### Density and mean nearest-neighbour distance results for crystals of three elements

All values in this table were calculated with PET-OMat-S, using UPET 0.3.1. It covers the density and mean nearest-neighbour distance of 11 crystals of three elements.

```
crystal	structure	density (g/cm³)	mean nearest-neighbour distance (Å)
KSbSe2	P2/c	3.82	2.778
Cd5Te4S	R3m	5.36	2.775
HoRu2Ge2	I4/mmm	9.55	2.598
CoWSi2	P4/mmm	9.73	2.549
Co3Cu3W2	Amm2	12.47	2.509
Zn2Al3Ni5	P4/mmm	6.98	2.488
Ta3NbC4	Pmm2	12.19	2.270
Mg3Cd2O5	R-3m	5.58	2.197
Co2Ni3O5	R-3m	6.46	2.122
Mn3CrO8	C2/m	4.89	1.916
WMoO6	Pmma	5.45	1.844
```

The mean nearest-neighbour distance ranged from 1.844 Å for WMoO6 to 2.778 Å for KSbSe2. The data showed no consistent trend between the mean nearest-neighbour distance and the density.